This table collects lattice parameter a and band gap for 6 crystals of the CsCl type that contain iodine, each calculated with PBE in Quantum ESPRESSO 7.5.

| crystal | a (Å) | band gap (eV) |
|---|---|---|
| InI | 4.233 | 1.0 |
| CsI | 4.663 | 3.7 |
| TlI | 4.276 | 1.8 |
| KI | 4.318 | 3.3 |
| RbI | 4.487 | 3.3 |
| NaI | 4.065 | 2.3 |

On the whole, band gap follows lattice parameter a: where the lattice parameter a is larger, the band gap tends to be larger. InI and NaI go against this: InI has the larger lattice parameter a of the two (4.233 Å against 4.065 Å), yet its band gap is smaller, 1.0 eV against 2.3 eV. At the top of the range in band gap stands CsI with 3.7 eV. At the bottom stands InI with 1.0 eV.